### Crystals that contain beryllium: computed effective hole mass and band gap

Below are 7 crystals that contain beryllium with their effective hole mass and band gap. The values were calculated with r2SCAN, using GPAW.

```
crystal     structure  hole mass (mₑ)  band gap (eV)
BeAl2P2S        P-6m2           0.419            0.7
BeCdSeS          P3m1           0.442            1.6
BeAl2C2         P-3m1           0.494            1.3
BeIn2P2S        P-6m2           0.368            0.5
BeS          wurtzite           0.585            4.1
BeCdSn2As4      I-42m           0.083            0.3
BeCd2SeS2        Imm2           0.379            2.0
```

In most cases, the crystal with the larger effective hole mass also has the larger band gap. Compare BeAl2C2 with BeCd2SeS2: effective hole mass 0.494 mₑ against 0.379 mₑ, band gap 1.3 eV against 2.0 eV. The effective hole mass of BeAl2C2 is larger, and still its band gap is smaller. The band gap ranges from 0.3 eV for BeCdSn2As4 to 4.1 eV for BeS.